Calculated volume per atom, density and density of states near the Fermi level of crystals of space group C2/m

For 9 crystals of space group C2/m we calculated the volume per atom, density and density of states near the Fermi level with LDA, using SIESTA 5.4.2, and collected the results in the table below. No calculation went into the mean atomic mass. It is derived from the formula of each crystal.

| crystal | volume per atom (Å³) | mean atomic mass (u) | density (g/cm³) | DOS within 0.2 eV of the Fermi level (states/eV per atom) |
|---|---|---|---|---|
| HfPbH6 | 8.36 | 49 | 9.72 | 0.1 |
| Al4CuRu | 13.51 | 45 | 5.58 | 0.2 |
| TiTaAl6 | 15.16 | 49 | 5.35 | 0.3 |
| HfTa2W2C5 | 10.69 | 97 | 15.04 | 0.3 |
| VWSi4 | 12.76 | 58 | 7.53 | 0.3 |
| TaWC2 | 10.48 | 97 | 15.41 | 0.3 |
| TaNbC2 | 10.86 | 74 | 11.39 | 0.3 |
| ZrTi3N4 | 9.82 | 36 | 6.14 | 0.4 |
| ZrRu3N4 | 9.89 | 56 | 9.45 | 0.6 |

The density ranges from 5.35 g/cm³ for TiTaAl6 to 15.41 g/cm³ for TaWC2. Across the table, a higher density tends to go with a higher mean atomic mass. HfPbH6 and VWSi4 are an example where the tendency fails: the density of HfPbH6 is higher (9.72 g/cm³ against 7.53 g/cm³), and still its mean atomic mass, 49 u, is lower than the 58 u found for VWSi4. For VWSi4 the atoms are heavier than for HfPbH6, but they are spread over more space (12.76 Å³ per atom against 8.36 Å³). This makes VWSi4 the less dense one. Compare ZrTi3N4 with TiTaAl6 as well: ZrTi3N4 has the higher density of the two, 6.14 g/cm³ against 5.35 g/cm³, and still its mean atomic mass, 36 u, is lower than the 49 u found for TiTaAl6. Although its atoms are heavier, TiTaAl6 is the less dense of the two. This is because the volume per atom of TiTaAl6 is 15.16 Å³, compared with 9.82 Å³ for ZrTi3N4. On average, the density is 13.95 g/cm³ for the 3 crystals that contain carbon, and 7.29 g/cm³ for the rest.